The following lattice thermal conductivity at 300 K and minimum optical phonon frequency of 12 crystals of three elements were calculated with the unnamed code at the r2SCAN level. The formula alone fixes the mean atomic mass, so this column is not a computed result.

| crystal | lattice thermal conductivity at 300 K (W/(m K)) | min. optical phonon at Γ (cm⁻¹) | mean atomic mass (u) |
|---|---|---|---|
| Hg5Te4Se (R3m) | 0.7 | 15.22 | 159.2 |
| GaIn6Sb7 (R3m) | 11.0 | 21.20 | 115.1 |
| Ga4In3As7 (R3m) | 16.1 | 29.83 | 82.0 |
| Cd4Te3Se (P-4m2) | 4.6 | 32.64 | 113.9 |
| Al3GaSb4 (R3m) | 39.6 | 41.73 | 79.7 |
| Ga3SbP2 (P3m1) | 25.0 | 53.34 | 65.5 |
| ZnCd3S4 (P-43m) | 11.0 | 54.47 | 66.4 |
| Sr6ZrO8 (Fm-3m) | 5.0 | 70.01 | 49.7 |
| Zn2SnO4 (Imma) | 13.1 | 77.02 | 44.8 |
| SiSn3O8 (C2/m) | 21.3 | 123.62 | 42.7 |
| Mg2AsN3 (Cmc2_1) | 42.1 | 189.90 | 27.6 |
| MgSiO3 (R3c) | 20.3 | 282.98 | 20.1 |

The minimum optical phonon frequency tends to run against the mean atomic mass: a higher mean atomic mass usually comes with a lower minimum optical phonon frequency. Compare Cd4Te3Se with Ga4In3As7: the mean atomic mass is 113.9 u against 82.0 u, while the minimum optical phonon frequency is 32.64 cm⁻¹ against 29.83 cm⁻¹, so the minimum optical phonon frequency of Cd4Te3Se is higher despite its higher mean atomic mass. The 4 crystals that contain oxygen have a mean minimum optical phonon frequency of 138.41 cm⁻¹, the others one of 54.79 cm⁻¹. Among these crystals, the highest minimum optical phonon frequency belongs to MgSiO3 and the lowest minimum optical phonon frequency to Hg5Te4Se.